Listed here are 7 crystals of space group Cmmm that contain oxygen with their band gaps. The values come from calculations with vdW-DF-cx, run in SIESTA. Relaxed structures served as input, obtained beforehand with PBE. Only the formula is needed for the mean atomic mass, which is therefore not a result of the calculations.

```json
[
  {"crystal": "Ba2SrHf3O9", "mean atomic mass (u)": 69, "band gap (eV)": 3.52},
  {"crystal": "La3TaO7", "mean atomic mass (u)": 65, "band gap (eV)": 3.46},
  {"crystal": "Y3TaO7", "mean atomic mass (u)": 51, "band gap (eV)": 3.30},
  {"crystal": "Lu3TaO7", "mean atomic mass (u)": 74, "band gap (eV)": 2.99},
  {"crystal": "Ta2O5", "mean atomic mass (u)": 63, "band gap (eV)": 2.01},
  {"crystal": "YSc2Al3O9", "mean atomic mass (u)": 27, "band gap (eV)": 1.59},
  {"crystal": "GeSnO4", "mean atomic mass (u)": 43, "band gap (eV)": 0.42}
]
```

Crystals with a larger band gap tend to have a higher mean atomic mass as well. La3TaO7 runs against this tendency: its band gap of 3.46 eV is larger than that of Lu3TaO7 (2.99 eV), yet its mean atomic mass, 65 u, is lower than the 74 u of Lu3TaO7. Split by whether they contain tantalum, the crystals give mean band gaps of 2.94 eV for the 4 that do and 1.84 eV for the others. Of the crystals listed, Ba2SrHf3O9 has the largest band gap, 3.52 eV, and GeSnO4 the smallest, 0.42 eV.